Below are calculated ionisation energy, electron affinity and minimum direct gap for 11 films with (110) faces. The values come from WC calculations run in Quantum ESPRESSO 7.5. Structure relaxation was done separately, with PBE, before these calculations.

```
crystal	crystal structure	film	ionisation energy (eV)	electron affinity (eV)	minimum direct gap (eV)
NaLiSi4N6(110)	–	9 Å, Na at the surface	4.282	1.17	3.44
SiGe(110)	zinc blende	7.9 Å, H-capped	4.599	3.41	1.19
LiAgSi4N6(110)	–	9 Å, Ag at the surface	4.726	2.84	2.69
InP(110)	zinc blende	12.6 Å	5.171	4.25	0.92
InN(110)	zinc blende	14.3 Å	5.216	4.94	0.28
LiSi2N3(110)	–	9 Å, Li at the surface	5.540	1.94	3.83
BP(110)	zinc blende	9.6 Å	5.566	5.13	1.46
AlP(110)	zinc blende	7.8 Å	5.758	4.39	1.75
GaN(110)	zinc blende	11.3 Å	5.785	4.42	1.39
TiO2(110)	I4_1/amd	4.0 Å	6.023	4.17	1.85
Y2Si2O7(110)	–	11 Å, O at the surface	6.320	2.10	4.22
```

Crystals with a larger minimum direct gap tend to have a smaller electron affinity. Compare BP(110) and InP(110): minimum direct gap 1.46 eV and 0.92 eV, electron affinity 5.13 eV and 4.25 eV. Despite the larger minimum direct gap, BP(110) has the larger electron affinity. AlP(110) versus SiGe(110) is a further counterexample: the minimum direct gap is larger for AlP(110) (1.75 eV against 1.19 eV), whereas the electron affinity is larger for AlP(110) (4.39 eV against 3.41 eV). BP(110) marks the upper end of the electron affinity range with 5.13 eV, and NaLiSi4N6(110) the lower end with 1.17 eV.